The table below lists the formation energy and maximum zone-centre phonon frequency without LO shift of 9 crystals of two elements, all calculated with LDA in SIESTA.

| crystal | formation energy (eV/atom) | max. phonon at Γ, no LO shift (cm⁻¹) |
|---|---|---|
| Nb2W (P-3m1) | -0.05 | 228.7 |
| PtMo (Pmma) | -0.37 | 235.7 |
| NiAg (WC type) | 0.33 | 256.4 |
| Mg3P (Cu3Au type) | -0.18 | 308.7 |
| InP (wurtzite) | -0.20 | 334.6 |
| NbP (I4_1md) | -1.12 | 399.4 |
| Ni2Si (antifluorite) | -0.41 | 420.4 |
| VO2 (rutile) | -2.85 | 731.0 |
| WO3 (P6/mmm) | -2.51 | 1012.6 |

There is a general tendency for the formation energy to be lower in crystals whose maximum zone-centre phonon frequency without LO shift is higher. The tendency does not hold for every pair. Mg3P has the higher maximum zone-centre phonon frequency without LO shift (308.7 cm⁻¹ against 235.7 cm⁻¹ for PtMo), yet its formation energy of -0.18 eV/atom is higher than that of PtMo, at -0.37 eV/atom. Among the entries, WO3 has the highest maximum zone-centre phonon frequency without LO shift at 1012.6 cm⁻¹, while Nb2W has the lowest, at 228.7 cm⁻¹.